## Table of Young's modulus, elastic constant C13 and elastic constant C33 for crystals of space group R3m that contain arsenic

Below are 13 crystals of space group R3m that contain arsenic with their Young's modulus, elastic constant C13 and elastic constant C33. All values were calculated with PBEsol using VASP.

```
crystal	Young's modulus (GPa)	C13 (GPa)	C33 (GPa)
GaInBiAs	57.1	28	87
AlGa3Sb3As	82.8	28	113
Ga2In2SbAs3	74.8	31	113
In5As2P3	75.8	34	114
Al4SbAs3	91.3	35	130
Al7Sb2As4P	91.7	36	132
Ga5As2P3	122.0	37	162
AlBSbAs	131.9	37	190
AlCdAsSe	68.6	39	117
AlGa4AsP4	123.8	40	167
Al5As2P3	109.8	43	156
B5As2P3	336.2	43	386
GaBAsP	179.5	44	248
```

There is a general tendency here: the elastic constant C33 is mostly higher where the Young's modulus is higher. AlGa3Sb3As doesn't follow this tendency: its Young's modulus is higher than that of AlCdAsSe (82.8 GPa against 68.6 GPa), yet its elastic constant C33 is lower (113 GPa against 117 GPa). Some of these crystals exist only on paper, and calculations of this kind can't say whether all of them can be made.